The table below lists the change in volume per atom, distance to the site's neighbours and maximum gap near the Fermi level of 11 point defects in crystals that contain gold, all calculated with PBE in VASP.

\begin{tabular}{lrrrrr}
\hline
crystal & crystal structure & defect & change in volume (\%) & mean distance to neighbours (Å) & max. gap near the Fermi level (eV) \\
\hline
AlAuC2N4 & C2/m & 25\% B & -2.43 & 1.34 & 2.3 \\
Rb3AuO2 & R-3c & Zn-doped, cell of 24 atoms & 2.54 & 1.82 & 1.3 \\
NaAuF4 & I4/mcm & Zn-doped, cell of 24 atoms & -2.90 & 1.89 & 2.1 \\
Au2O3 & Fdd2 & 5.56\% N & 0.49 & 1.96 & 0.8 \\
AlAuO2 & P6\_3/mmc & Cd-doped, cell of 32 atoms & 3.88 & 2.19 & 0.8 \\
KAuCl4 & P2\_1/c & Zn-doped, cell of 24 atoms & -1.91 & 2.30 & 2.4 \\
CsAuCl3 & I4/mmm & Zn-doped, cell of 30 atoms & -0.39 & 2.43 & 1.4 \\
AlAuS2 & P6\_3/mmc & 12.5\% Cd & 0.63 & 2.55 & 1.0 \\
KAuC2N2 & R-3 & Na-doped, cell of 36 atoms & -4.19 & 2.63 & 2.7 \\
KNa2AuO2 & Pnnm & 12.5\% Cl & 10.93 & 2.77 & 1.4 \\
K3Au3Sb2 & R-3m & Cd-doped, cell of 32 atoms & 0.24 & 2.80 & 0.9 \\
\hline
\end{tabular}

No clear connection between the change in volume per atom and the distance to the site's neighbours can be seen among these crystals. Grouping the table shows a difference in distance to the site's neighbours: a mean of 2.62 Å for the 4 crystals that contain potassium, and 2.03 Å for the rest.